### Calculated mean nearest-neighbour distance, work function and surface energy for films that contain copper

Calculations with r2SCAN in VASP 6.6.1 were carried out for 9 films that contain copper, and the resulting mean nearest-neighbour distance, work function and surface energy are collected in the table.

```
crystal         crystal structure    film  mean nearest-neighbour distance (Å)  work function (eV)  surface energy (J/m²)
CuBiSeO(100)               P4/nmm   5.8 Å                               2.2974                4.00                   0.61
SrCu2Sb2(100)              P4/nmm   9.0 Å                               2.7282                4.08                   0.66
Cu5Pt(010)                   Cmmm  16.1 Å                               2.5433                4.54                   1.78
Cu2PdSn(010)               P2_1/m   4.4 Å                               2.5953                4.56                   1.02
NiCuSb2(10-10)              P-3m1  14.0 Å                               2.5412                4.58                   0.73
Al3CuRu(110)                 I4mm   4.4 Å                               2.5550                4.60                   1.46
Al2Cu(100)                 I4/mcm   6.0 Å                               2.4904                4.61                   1.41
AlCu3(100)                   Pmmn   8.3 Å                               2.5301                4.88                   1.49
CuPt2W(110)                P4/mmm   3.9 Å                               2.6031                5.06                   2.38
```

The smallest work function is obtained for CuBiSeO(100) (4.00 eV) and the largest work function for CuPt2W(110) (5.06 eV). Where a crystal has a larger work function than another, its surface energy is in most cases higher as well. A counterexample is given by Al2Cu(100) and Cu5Pt(010). Although Al2Cu(100) has the larger work function (4.61 eV against 4.54 eV), a lower surface energy is obtained for it (1.41 J/m² against 1.78 J/m²). Similar work function does not mean similar surface energy here: Cu5Pt(010) and Cu2PdSn(010) are at 4.54 eV and 4.56 eV in work function, but at 1.78 J/m² and 1.02 J/m² in surface energy.